For 9 point defects in crystals that contain sulfur, the gap between filled and empty levels and maximum atomic spin moment were calculated with r2SCAN+rVV10, using the unnamed code. The values are given in the table below.

| crystal | crystal structure | defect | gap between filled and empty levels (eV) | max. spin moment of an atom (μB) |
|---|---|---|---|---|
| CrMoS4 | P-6m2 | Cr-on-S antisite (next to 3 Cr), cell of 24 atoms | 0.00 | 4.15 |
| CaSO4 | Cmcm | Ca vacancy, cell of 47 atoms | 0.00 | 0.13 |
| GaInS3 | R3c | Ga vacancy, cell of 39 atoms | 0.00 | 0.21 |
| FePS | P2_1/c | 25% Si | 0.00 | 1.11 |
| CrSBr | Pmmn | S vacancy, cell of 35 atoms | 0.03 | 3.10 |
| SnS | Pnma | Rh-doped, cell of 32 atoms | 0.10 | 0.51 |
| MoS2 | P6_3/mmc | Mo-on-S antisite, cell of 24 atoms | 0.23 | 1.83 |
| Sb2S3 | Pnma | Pd-doped, cell of 40 atoms | 0.65 | 0.34 |
| SnPS3 | Pc | 25% Al | 0.74 | 0.26 |

The largest maximum atomic spin moment in the table is found for the Cr-on-S antisite in CrMoS4 (4.15 μB), the smallest for the Ca vacancy in CaSO4 (0.13 μB). Within this table, the gap between filled and empty levels gives no clear indication of the maximum atomic spin moment.